## Table of volume per atom and density for a set of crystals of three elements

Listed below are the volume per atom and density of 11 crystals of three elements. All values are calculated, with PBE as the method and VASP as the program.

| crystal | volume per atom (Å³) | density (g/cm³) |
|---|---|---|
| GaSb2P3 (P3m1) | 30.127 | 3.7 |
| Y2GeS4 (I-4m2) | 23.778 | 3.8 |
| RbAuBr3 (C2/m) | 36.598 | 4.7 |
| AlBSb2 (P-4m2) | 24.063 | 4.9 |
| Co3NiSi8 (C2/m) | 12.892 | 4.9 |
| GaInS2 (P4/mmm) | 20.876 | 4.9 |
| Si2Ge3Pb (C222) | 25.119 | 5.3 |
| Zn5Te3Se2 (C2/m) | 22.329 | 6.5 |
| Ge2PbC (P-6m2) | 21.711 | 7.0 |
| Lu2Ga8Co (P4/mmm) | 17.678 | 8.3 |
| TiPtN2 (R-3m) | 10.654 | 10.6 |

The largest volume per atom in the table belongs to RbAuBr3 (36.598 Å³), the smallest to TiPtN2 (10.654 Å³). Where the density is higher, the volume per atom is usually smaller. The comparison of Zn5Te3Se2 with Co3NiSi8 runs against this tendency. Although the density of Zn5Te3Se2 is higher, at 6.5 g/cm³ compared with 4.9 g/cm³, its volume per atom of 22.329 Å³ is larger than the 12.892 Å³ of Co3NiSi8. Although Zn5Te3Se2 has the larger volume per atom, it is the denser of the two because its atoms are heavier on average, at 86.8 u against 38.3 u for Co3NiSi8.

Volumes obtained with PBE are usually slightly larger than measured ones, so the densities are slightly too low.